For each of 16 crystals of three elements, the minimum optical phonon frequency and volume per atom were calculated with PET-OMat-S+D3(BJ) in UPET and entered in the table below.

```
crystal                    min. optical phonon at Γ (cm⁻¹)  volume per atom (Å³)
PbTiO3 (cubic perovskite)                           -167.8                 12.27
Cd3PbSe4 (Cm)                                         26.1                 28.77
GaIn5P6 (Pm)                                          44.8                 24.61
Mg4Te3Se (P-43m)                                      45.6                 31.07
Ga2TeS2 (I4_1md)                                      53.6                 25.00
Zn6TeS5 (C2)                                          67.8                 20.75
Zn3CdO4 (Pmm2)                                        68.2                 13.11
ScGaCl6 (R3)                                          84.7                 24.55
MgZnCl4 (P2/m)                                        86.2                 21.66
CoAgO2 (R-3m)                                         88.2                 10.88
KCdP (P4/nmm)                                         91.1                 24.94
MgZnO2 (P3m1)                                        129.6                 12.01
Mg4ZnO5 (I4/mmm)                                     130.6                  9.47
W2MoSi6 (C222)                                       147.7                 13.14
InBN2 (P-4m2)                                        242.8                 10.01
B2PN (Cm)                                            265.0                  9.50
```

Sorting the table by volume per atom shows the minimum optical phonon frequency decreasing for the most part. An exception is KCdP: its volume per atom is larger than that of PbTiO3 (24.94 Å³ against 12.27 Å³), yet its minimum optical phonon frequency is higher (91.1 cm⁻¹ against -167.8 cm⁻¹). The volume per atom ranges from 9.47 Å³ for Mg4ZnO5 to 31.07 Å³ for Mg4Te3Se. Dividing the table by whether the crystals contain oxygen gives a mean volume per atom of 11.55 Å³ for the 5 that do and 21.27 Å³ for those that do not. Where the table gives a negative phonon frequency, this is taken to be an imaginary one, signifying that the structure cannot be regarded as stable in this form.